The following mean nearest-neighbour distance and surface energy of 12 films that contain gallium were calculated with MACE at the MACE-MPA-0 level.

| crystal | crystal structure | film | mean nearest-neighbour distance (Å) | surface energy (J/m²) |
|---|---|---|---|---|
| AlGa5N6(10-10) | P31m | 4.8 Å | 1.870 | 1.647 |
| Al2GaInN4(11-20) | P3m1 | 4.9 Å | 1.887 | 1.609 |
| LuGa3(111) | Cu3Au type | 4.9 Å | 2.812 | 0.883 |
| Li2GaRh(110) | F-43m | 4.2 Å | 2.530 | 0.828 |
| GaAg2(10-10) | P-62m | 20.3 Å | 2.753 | 0.748 |
| Ga6AsP5(100) | C2 | 17.6 Å | 2.373 | 0.741 |
| Ga2InP3(010) | Imm2 | 5.9 Å | 2.381 | 0.669 |
| Al2GaAs3(010) | Imm2 | 6.1 Å | 2.448 | 0.667 |
| AlGaO3(100) | C2/m | 17.3 Å | 1.861 | 0.632 |
| Ga3In2As5(100) | Imm2 | 8.4 Å | 2.515 | 0.479 |
| GaInSbAs(11-20) | P3m1 | 4.4 Å | 2.537 | 0.375 |
| GaCuSe2(110) | I-42d | 17.7 Å | 2.418 | 0.367 |

The table gives no sign of a systematic relation between surface energy and mean nearest-neighbour distance. The surface energies span 0.367 J/m² (GaCuSe2(110)) to 1.647 J/m² (AlGa5N6(10-10)). The mean surface energy is 1.139 J/m² for the 4 crystals that contain aluminium and 0.636 J/m² for all others.